Outward shift of the neighbours and defect formation energy of point defects in crystals that contain nitrogen

Here you will find calculated values of the outward shift of the neighbours and defect formation energy for 16 point defects in crystals that contain nitrogen. The calculations were done with SevenNet-l3i5 in SevenNet 0.13.0.

```
crystal	crystal structure	defect	mean outward shift of neighbours (Å)	defect formation energy (eV)
GaN	wurtzite	N-on-Ga antisite, cell of 36 atoms	0.10	7.75
Sc6AlInN8	Pmmm	Sc vacancy (site 1 of 3), cell of 31 atoms	0.15	6.87
TaMoCN	P3m1	N vacancy, cell of 35 atoms	0.04	1.53
Y2InN3	I4/mmm	N vacancy (next to 4 In and 2 Y), cell of 29 atoms	-0.01	0.37
YSc4N5	C2/m	Sc vacancy (site 1 of 2), cell of 29 atoms	0.19	7.98
TaWCN	Pmm2	Ta vacancy, cell of 31 atoms	0.07	2.45
Hf4TiN5	I4/mmm	N vacancy (next to 6 Hf), cell of 49 atoms	-0.02	3.07
Mg2SiGeN4	Pc	Si vacancy, cell of 31 atoms	0.25	11.35
WN	wurtzite	W vacancy, cell of 35 atoms	0.02	1.49
GdInN2	R-3m	In vacancy, cell of 27 atoms	0.19	2.88
GaAl3N4	P3m1	Al vacancy (site 1 of 3), +3% biaxial strain in the (0001) plane, cell of 31 atoms	0.28	8.92
Si3GeSn2N8	Pm	Sn vacancy (site 2 of 2), cell of 27 atoms	0.07	7.20
ScGaN2	Imma	Ga vacancy (site 1 of 2), cell of 31 atoms	0.10	3.92
SiGeN2O	Cm	O vacancy, −1.5% biaxial strain in the (001) plane, cell of 34 atoms	-0.29	4.25
Zr4CN3	Pm-3m	C-on-N antisite, cell of 32 atoms	-0.02	1.48
W2MoN3	Amm2	Mo-on-W antisite (site 2 of 2), cell of 30 atoms	0.03	-0.66
```

In most cases, a crystal whose defect formation energy is higher also has an outward shift of the neighbours that is larger, although there are exceptions. Compare the Sn vacancy in Si3GeSn2N8 with the In vacancy in GdInN2. Although the Sn vacancy in Si3GeSn2N8 has the higher defect formation energy (7.20 eV, against 2.88 eV for the In vacancy in GdInN2), its outward shift of the neighbours of 0.07 Å is smaller than the 0.19 Å of the In vacancy in GdInN2.

The same kind of exception appears for the O vacancy in SiGeN2O and the N vacancy in TaMoCN. Although the O vacancy in SiGeN2O has the higher defect formation energy, with 4.25 eV against 1.53 eV, the outward shift of the neighbours of the O vacancy in SiGeN2O is smaller, at -0.29 Å compared with 0.04 Å for the N vacancy in TaMoCN. The Al vacancy in GaAl3N4 has the largest outward shift of the neighbours in this set, 0.28 Å, while the O vacancy in SiGeN2O has the smallest, -0.29 Å. Defect energies are given for neutral defects, with atoms exchanged with the pure elements.